Results for crystals of space group F-43m: elastic constant C11, volume per atom, elastic constant C12 and formation energy

The table below gives the elastic constant C11, volume per atom, elastic constant C12 and formation energy of 10 crystals of space group F-43m. All values were calculated with PBE in VASP.

| crystal | C11 (GPa) | volume per atom (Å³) | C12 (GPa) | formation energy (eV/atom) |
|---|---|---|---|---|
| CsRbSnCl6 | 14.16 | 32.96 | 6.74 | -1.534 |
| CsRbTiCl6 | 14.67 | 31.32 | 7.23 | -1.865 |
| Na2InTl | 22.46 | 27.12 | 18.55 | -0.130 |
| LiMgCdPd | 77.00 | 17.29 | 61.06 | -0.459 |
| Li2PtSb | 93.60 | 16.04 | 73.00 | -0.679 |
| LiMgAuPd | 79.25 | 16.27 | 86.28 | -0.534 |
| MnAlCoSi | 344.75 | 11.19 | 138.38 | -0.444 |
| Ni2CuSn | 139.06 | 13.53 | 148.33 | -0.054 |
| SiGe5N8 | 378.40 | 9.94 | 152.79 | -0.057 |
| TiAlWMo | 205.17 | 15.74 | 186.34 | -0.126 |

Of the crystals in the table, SiGe5N8 has the highest elastic constant C11 (378.40 GPa) and CsRbSnCl6 the lowest (14.16 GPa). On the whole, a larger volume per atom goes together with a lower elastic constant C11 in this table. One exception is TiAlWMo. Its volume per atom is larger than that of Ni2CuSn (15.74 Å³ against 13.53 Å³), and still its elastic constant C11, at 205.17 GPa, is higher than that of Ni2CuSn, at 139.06 GPa.